### Table of calculated density, formation energy and mean nearest-neighbour distance for crystals that contain aluminium

For 14 crystals that contain aluminium, the density, formation energy and mean nearest-neighbour distance were calculated with PET-OMAD-S. The calculations were performed with UPET, and the results are collected in the table. Mean atomic masses were obtained from the chemical formulas rather than from the calculations.

| crystal | structure | density (g/cm³) | mean atomic mass (u) | formation energy (eV/atom) | mean nearest-neighbour distance (Å) |
|---|---|---|---|---|---|
| Sr3Al6In2CdSb3 | P31m | 4.6 | 75.47 | −0.184 | 2.802 |
| TiAl | P3m1 | 3.8 | 37.42 | −0.110 | 2.787 |
| TaAl2Cu | I4/mmm | 8.2 | 74.61 | −0.068 | 2.679 |
| Nb6AlSb | Pm-3 | 8.4 | 88.27 | −0.257 | 2.645 |
| Al2GaInSe6 | R3 | 5.4 | 71.23 | −0.601 | 2.548 |
| AlGa2SbAs2 | Imm2 | 4.9 | 73.01 | −0.245 | 2.499 |
| Al2BiP | R3m | 4.8 | 73.48 | −0.114 | 2.467 |
| AlIn3As2P2 | C2 | 4.8 | 72.90 | −0.271 | 2.463 |
| Sc4AlInN6 | Cmmm | 5.1 | 33.81 | −1.507 | 2.161 |
| Li4Al3GaC4 | P-43m | 3.2 | 18.87 | −0.070 | 2.115 |
| Sc2AlInN4 | P3m1 | 4.4 | 35.97 | −1.203 | 2.021 |
| Al7GaN8 | P3m1 | 3.6 | 23.17 | −1.382 | 1.898 |
| Al3In2B3N8 | Pm | 4.9 | 28.44 | −0.741 | 1.726 |
| Al3GaB2N6 | Cm | 3.6 | 21.36 | −0.954 | 1.690 |

With 8.4 g/cm³, Nb6AlSb has the highest density of all crystals in the table, whereas the density of Li4Al3GaC4 is lowest, at 3.2 g/cm³. The mean atomic masses and densities in the table are broadly correlated: crystals with a higher mean atomic mass mostly show a higher density. This trend is not followed by Sr3Al6In2CdSb3 and Al2GaInSe6. For Sr3Al6In2CdSb3, the mean atomic mass is 75.47 u and the density is 4.6 g/cm³, while for Al2GaInSe6 they are 71.23 u and 5.4 g/cm³. Thus the mean atomic mass of Sr3Al6In2CdSb3 is higher, but its density is lower. Sr3Al6In2CdSb3 is less dense than Al2GaInSe6 even though its atoms are heavier on average. This follows from the volume per atom, which is 27.3 Å³ for Sr3Al6In2CdSb3 and 21.8 Å³ for Al2GaInSe6. Another deviation is observed for Al2BiP and Sc4AlInN6. The higher mean atomic mass is obtained for Al2BiP (73.48 u, against 33.81 u for Sc4AlInN6), but the density of Al2BiP, 4.8 g/cm³, is lower than the value of 5.1 g/cm³ obtained for Sc4AlInN6. Although the atoms of Al2BiP are heavier, Al2BiP is the less dense of the two, because they take up more room (25.5 Å³ per atom against 11.0 Å³ for Sc4AlInN6). For Sr3Al6In2CdSb3 and TaAl2Cu, nearly identical mean atomic masses (75.47 u vs 74.61 u) are accompanied by distinctly different densities (4.6 g/cm³ vs 8.2 g/cm³).